Computed mean nearest-neighbour distance, density and formation energy of crystals of three elements

The mean nearest-neighbour distance, density and formation energy of 11 crystals of three elements, calculated at the PBEsol level with GPAW 26.7.0, are listed in the table. The mean atomic mass column is determined by the formula of each crystal, not by the calculations.

```
crystal   structure  mean atomic mass (u)  mean nearest-neighbour distance (Å)  density (g/cm³)  formation energy (eV/atom)
YNiPt4         Cmmm                 154.7                               2.6212            15.35                       -0.65
LiIn2Cd       F-43m                  87.2                               3.0451             6.67                       -0.11
MgPd5P       P4/mmm                  83.9                               2.4984             9.39                       -0.60
TaVSi2         R-3m                  72.0                               2.4585             7.76                       -0.06
Sc2GeSe4      I-4m2                  68.3                               2.6619             5.02                       -1.23
TaVC2           R3m                  64.0                               1.9781             8.52                        0.08
Ni8SiGe3      P-6m2                  59.6                               2.3463             8.79                       -0.39
CdPtF6          R-3                  52.7                               1.9750             6.35                       -1.67
ZrFe2Si2     I4/mmm                  51.8                               2.3654             6.37                       -0.73
ZrCo7Si8       Pmmm                  45.5                               2.3645             6.57                       -0.47
NbAlC2       P6_3mc                  36.0                               2.0213             4.65                        0.09
```

A clear connection between formation energy and mean nearest-neighbour distance cannot be established from these data. With 0.09 eV/atom, the formation energy of NbAlC2 is the highest in the set. The lowest formation energy, -1.67 eV/atom, is calculated for CdPtF6.